### Worked example: effective hole mass and formation energy of crystals of space group C2/m

The values in the table are not measured but calculated: effective hole mass and formation energy for 6 crystals of space group C2/m, obtained with PBEsol in Quantum ESPRESSO. The mean atomic mass is taken from the formula, not computed in the calculations.

| crystal | hole mass (mₑ) | mean atomic mass (u) | formation energy (eV/atom) |
|---|---|---|---|
| Ti3SiO8 | 2.1 | 24.97 | -3.014 |
| Ca6Ge2SO | 0.2 | 43.38 | -1.357 |
| VGaO4 | 2.3 | 30.78 | -2.178 |
| Hf2Ti3O10 | 0.7 | 44.04 | -3.147 |
| TlCu7O4 | 0.3 | 59.43 | -0.405 |
| YScInN3 | 0.6 | 48.45 | -1.220 |

- Looking down the formation energy column, the largest value belongs to TlCu7O4 (-0.405 eV/atom) and the smallest to Hf2Ti3O10 (-3.147 eV/atom).
- As a rule, the formation energy and the mean atomic mass rise together here, although the rule need not hold for every pair.
- Not every pair follows this. Although VGaO4 has a higher formation energy than Hf2Ti3O10 (-2.178 eV/atom against -3.147 eV/atom), its mean atomic mass is lower (30.78 u against 44.04 u).